Electron affinity, surface energy, ionisation energy and minimum direct gap across films that contain aluminium

Calculations with PBEsol in Quantum ESPRESSO 7.5 gave the electron affinity, surface energy, ionisation energy and minimum direct gap listed here. The table holds 16 films that contain aluminium.

\begin{tabular}{lrrrrrr}
\hline
crystal & crystal structure & film & electron affinity (eV) & surface energy (J/m²) & ionisation energy (eV) & minimum direct gap (eV) \\
\hline
Al2O3(11-20) & R-3c & 4.8 Å & 3.75 & 2.0 & 6.741 & 2.99 \\
Al2GaN3(100) & Cmc2\_1 & 9.4 Å & 3.28 & 2.4 & 5.916 & 2.64 \\
Al3InN4(010) & Cm & 6.4 Å & 3.86 & 1.9 & 5.656 & 1.80 \\
Al2GaP3(11-20) & P3m1 & 5.8 Å & 5.21 & 1.0 & 5.597 & 0.51 \\
GaAlP2(11-20) & R3m & 5.8 Å & 5.18 & 1.0 & 5.571 & 0.42 \\
AlN(11-20) & wurtzite & 4.7 Å & 3.36 & 2.5 & 5.438 & 2.08 \\
AlBN2(010) & Pmc2\_1 & 15.0 Å & 3.30 & 3.0 & 5.308 & 2.10 \\
AlIn2P3(010) & Imm2 & 12.2 Å & 4.07 & 0.7 & 5.290 & 1.52 \\
InAlN2(11-20) & R3m & 8.3 Å & 4.36 & 1.6 & 5.187 & 0.87 \\
AlGaAsP(010) & Pmc2\_1 & 13.6 Å & 4.20 & 0.6 & 5.155 & 1.17 \\
AlBBiAs(11-20) & R3m & 3.9 Å & 3.94 & 0.6 & 4.995 & 1.24 \\
AlGaCu2O4(11-20) & P-3m1 & 5.8 Å & 3.81 & 1.2 & 4.835 & 1.03 \\
Al2Ga3SbAs3N3(10-10) & P31m & 15.4 Å & 4.21 & -0.5 & 4.745 & 0.59 \\
AlWN2(11-20) & P3m1 & 5.9 Å & 3.56 & 1.5 & 3.899 & 0.40 \\
Sc4AlInN6(010) & C2/m & 14.1 Å & 2.94 & 2.7 & 3.460 & 0.52 \\
YScAl2N4(11-20) & R-3m & 7.8 Å & 2.66 & 2.4 & 3.411 & 0.99 \\
\hline
\end{tabular}

As a rule, a larger electron affinity comes with a lower surface energy. The rule is not strict. InAlN2(11-20) and AlBBiAs(11-20) are one exception. The electron affinity of InAlN2(11-20) is larger (4.36 eV against 3.94 eV). But its surface energy is higher (1.6 J/m² against 0.6 J/m²). AlBN2(010) has the highest surface energy, at 3.0 J/m². Al2Ga3SbAs3N3(10-10) has the lowest, at −0.5 J/m².